Calculated band gaps of crystals that contain hafnium

This table collects calculated band gaps for 9 crystals that contain hafnium, obtained with PBE as implemented in GPAW. Structural relaxation preceded the calculations and was done with PBEsol. Unlike the other columns, the mean atomic mass follows from the formula alone and was not calculated.

| crystal | structure | mean atomic mass (u) | band gap (eV) |
|---|---|---|---|
| HfTiC2 | Cmmm | 63 | 0.00 |
| ZrHfNi2Si4 | Pm | 62 | 0.00 |
| ZrHfC2 | P4/mmm | 73 | 0.00 |
| Zr3HfSe8 | Cmmm | 90 | 0.00 |
| Sr2HfSnS6 | P-3m1 | 66 | 0.65 |
| Ba4HfTi2SnO12 | Amm2 | 57 | 2.42 |
| ZrHfTiPb3O9 | P3m1 | 72 | 2.79 |
| Ba3HfAl2O8 | Cm | 55 | 2.81 |
| HfSiO4 | P2 | 45 | 4.83 |

A mean band gap of 3.21 eV holds for the 4 crystals that contain oxygen, against 0.13 eV for all others. On the whole, the mean atomic mass runs against the band gap, with a larger band gap usually accompanied by a lower mean atomic mass. Compared with ZrHfNi2Si4, ZrHfTiPb3O9 has the larger band gap (2.79 eV against 0.00 eV), but its mean atomic mass, 72 u, is higher than the 62 u of ZrHfNi2Si4.